Table of maximum atomic spin moment, density of states near the Fermi level and work function for films with (001) faces

For 11 films with (001) faces, the maximum atomic spin moment, density of states near the Fermi level and work function were calculated with PBE, using CP2K 2026.2, and are collected in the table. All structures had previously been relaxed using PBEsol.

| crystal | crystal structure | film | max. spin moment of an atom (μB) | DOS within 0.2 eV of the Fermi level (states/eV per atom) | work function (eV) |
|---|---|---|---|---|---|
| MgMnS2(001) | – | 10 Å, Mn at the surface | 4.731 | 0.09 | 4.28 |
| MnSe(001) | – | 8 Å, Mn at the surface | 4.660 | 0.30 | 4.35 |
| HfMnAu(001) | – | 12 Å, Mn at the surface | 4.556 | 0.69 | 3.50 |
| Mn2AgPdAs2(001) | P-4m2 | 19.5 Å | 4.447 | 0.42 | 4.06 |
| Cr3S4(001) | C2/m | 10.4 Å | 3.569 | 0.36 | 4.83 |
| Fe3Ni2(001) | Immm | 6.6 Å | 2.753 | 0.95 | 4.49 |
| Mn2AlGaGe2(001) | – | 12 Å, Ga at the surface | 2.340 | 0.44 | 4.90 |
| FeGe(001) | P2_13 | 4.6 Å | 2.256 | 0.81 | 4.50 |
| FeB(001) | Cmcm | 8.9 Å | 2.169 | 0.75 | 4.92 |
| Co2Rh(001) | Immm | 3.8 Å | 1.990 | 1.77 | 3.92 |
| VO2(001) | P4_2/mnm | 5.6 Å | 1.260 | 0.45 | 4.94 |

In general, the density of states near the Fermi level is lower where the maximum atomic spin moment is larger. One exception is given by Fe3Ni2(001) and VO2(001), with values of maximum atomic spin moment of 2.753 μB and 1.260 μB and values of density of states near the Fermi level of 0.95 states/eV per atom and 0.45 states/eV per atom. Here the crystal with the larger maximum atomic spin moment, Fe3Ni2(001), has the higher density of states near the Fermi level. The maximum atomic spin moment ranges from 1.260 μB for VO2(001) to 4.731 μB for MgMnS2(001). Among the listed crystals, 5 contain manganese. Their mean maximum atomic spin moment is 4.147 μB, compared with 2.333 μB for the rest.